The table below lists the surface energy and mean nearest-neighbour distance of 8 films that contain oxygen, as calculated with MACE-MPA-0 in MACE 0.3.16.

| crystal | crystal structure | film | surface energy (J/m²) | mean nearest-neighbour distance (Å) |
|---|---|---|---|---|
| MgZnO2(11-20) | P3m1 | 9.8 Å | 1.13 | 1.9513 |
| ZrSiO4(110) | I4_1/amd | 9.4 Å | 1.11 | 1.7324 |
| TaFeO4(001) | P2_1/c | 10.2 Å | 1.06 | 1.9343 |
| LaTaO4(001) | P2_1/c | 11.5 Å | 0.91 | 2.0029 |
| CaSnO3(0001) | R-3 | 10.2 Å | 0.87 | 2.1233 |
| HfGeO4(001) | I4_1/a | 5.2 Å | 0.86 | 1.8515 |
| TiO2(100) | C2/m | 17.5 Å | 0.70 | 1.8625 |
| SrWO4(001) | I4_1/a | 5.9 Å | 0.47 | 1.9363 |

The highest surface energy in the table belongs to MgZnO2(11-20) (1.13 J/m²), the lowest to SrWO4(001) (0.47 J/m²). A comparison of surface energy and mean nearest-neighbour distance across the table reveals no clear trend.